Listed below are 11 germanium vacancies with their maximum shift of a host atom and outward shift of the neighbours, as obtained from Tersoff calculations in LAMMPS 22 Jul 2025.

```
crystal  crystal structure                                                                 defect  max. shift of a host atom (Å)  mean outward shift of neighbours (Å)
SiGe9                  R3m                             Ge vacancy (site 2 of 9), cell of 29 atoms                          0.120                                 0.116
Si2Ge                   Pm                             Ge vacancy (site 4 of 4), cell of 23 atoms                          0.194                                 0.139
Si4Ge                   C2                                           Ge vacancy, cell of 29 atoms                          0.614                                -0.133
Si3Ge5                P3m1                             Ge vacancy (site 2 of 5), cell of 31 atoms                          0.137                                 0.128
SiGe           zinc blende                                           Ge vacancy, cell of 53 atoms                          0.165                                 0.165
Si3Ge2                 R3m                             Ge vacancy (site 4 of 4), cell of 29 atoms                          2.583                                -0.661
Si11Ge5                 Pm                             Ge vacancy (site 4 of 5), cell of 31 atoms                          0.230                                 0.149
Si5Ge                   Pm                             Ge vacancy (site 2 of 2), cell of 23 atoms                          0.197                                 0.154
Si3Ge               Pmn2_1  Ge vacancy, +1.5% biaxial strain in the (001) plane, cell of 31 atoms                          0.265                                 0.222
SiGe3                 C2/m                   Ge vacancy (next to 3 Ge and 1 Si), cell of 31 atoms                          0.205                                 0.129
SiGe5               P6_3mc                             Ge vacancy (site 5 of 5), cell of 47 atoms                          0.193                                 0.106
```

Among the listed crystals, the maximum shift of a host atom of the Ge vacancy in Si3Ge2 is largest and that of the Ge vacancy in SiGe9 is smallest, with 2.583 Å and 0.120 Å respectively. When the crystals are ordered by maximum shift of a host atom, the values of the outward shift of the neighbours show no clear trend.